# Films with (100) faces: ionisation energy, band gap and electron affinity

Here we look at 6 films with (100) faces. For each one, the table gives the ionisation energy, band gap and electron affinity, calculated with r2SCAN using VASP. Keep in mind that the structures were first relaxed with PBEsol, and only then were the values calculated with another method.

\begin{tabular}{lrrrrr}
\hline
crystal & crystal structure & film & ionisation energy (eV) & band gap (eV) & electron affinity (eV) \\
\hline
CsHF2(100) & I4/mcm & 9.2 Å & 7.87 & 7.226 & 0.65 \\
MgSiN2(100) & Pna2\_1 & 13.2 Å & 4.98 & 2.703 & 2.28 \\
SiGeSn(100) & Imm2 & 6.2 Å, H-capped & 4.76 & 1.458 & 3.31 \\
In3SbAsP(100) & Imm2 & 10.9 Å & 4.86 & 0.825 & 4.03 \\
Al2In3P5(100) & I-4m2 & 8.1 Å & 5.55 & 1.489 & 4.06 \\
SiGeO4(100) & Cmmm & 12.1 Å & 8.45 & 3.493 & 4.95 \\
\hline
\end{tabular}

The largest band gap belongs to CsHF2(100) (7.226 eV), and the smallest to In3SbAsP(100) (0.825 eV). There is a tendency here: a higher ionisation energy usually goes along with a larger band gap. The trend is not followed by In3SbAsP(100) and SiGeSn(100). The ionisation energy of In3SbAsP(100) is higher (4.86 eV, against 4.76 eV for SiGeSn(100)), while the band gap of In3SbAsP(100), at 0.825 eV, is smaller than the 1.458 eV of SiGeSn(100).